# Table of electron affinity, ionisation energy and band gap: films that contain oxygen

Using GPAW 26.7.0 at the PBE0@PBE level, I obtained the electron affinity, ionisation energy and band gap of 17 films that contain oxygen, as listed below. All structures were first relaxed with PBEsol, and I used them as they were.

```
crystal        crystal structure                   film  electron affinity (eV)  ionisation energy (eV)  band gap (eV)
ZrHfO4(100)                 Pmmn                  7.1 Å                     1.2                    7.39            6.2
Si5S2O8(001)                   –  9 Å, S at the surface                     3.3                    8.30            5.0
ZnO(001)               rock salt                 10.7 Å                     3.6                    6.91            3.3
GaInO3(0001)                 R-3                 18.8 Å                     3.8                    7.87            4.0
LaSbO4(001)                 Pbcn                  7.7 Å                     3.3                    7.97            4.7
Ba2PbO4(001)              I4/mmm                  6.6 Å                     1.8                    5.10            3.3
HfSnO4(010)               P2_1/m                  6.9 Å                     3.3                    8.56            5.3
LiAlO2(11-20)               R-3m                  8.4 Å                     1.6                    7.53            5.9
AlInO3(100)                 C2/m                 12.6 Å                     3.4                    8.22            4.8
TaAlO4(001)                 C2/m                 12.3 Å                     2.0                    8.52            6.5
Ga2O3(0001)                 R-3c                  4.5 Å                     2.9                    7.81            4.9
HfSiO4(110)             I4_1/amd                  4.6 Å                     2.9                    9.51            6.6
LiInO2(11-20)               R-3m                  6.4 Å                     3.4                    7.22            3.8
NbNO(001)                 P2_1/c                 10.2 Å                     4.3                    7.91            3.6
HfSO(001)                  P2_13                  8.4 Å                     2.1                    6.14            4.0
BaSrO2(110)               P4/mmm                  5.4 Å                     0.8                    4.42            3.6
SiO2(001)               P4_32_12                  9.1 Å                     3.8                    9.66            5.9
```

- Crystals with a larger band gap mostly have a higher ionisation energy as well.
- I note an exception in ZrHfO4(100) and AlInO3(100): ZrHfO4(100) has the larger band gap (6.2 eV, against 4.8 eV for AlInO3(100)), while its ionisation energy of 7.39 eV is lower than the 8.22 eV of AlInO3(100).
- The same happens for LiAlO2(11-20) and LaSbO4(001). Of the two, LiAlO2(11-20) has the larger band gap (5.9 eV, compared with 4.7 eV for LaSbO4(001)), and still its ionisation energy, 7.53 eV, is lower than the 7.97 eV I get for LaSbO4(001).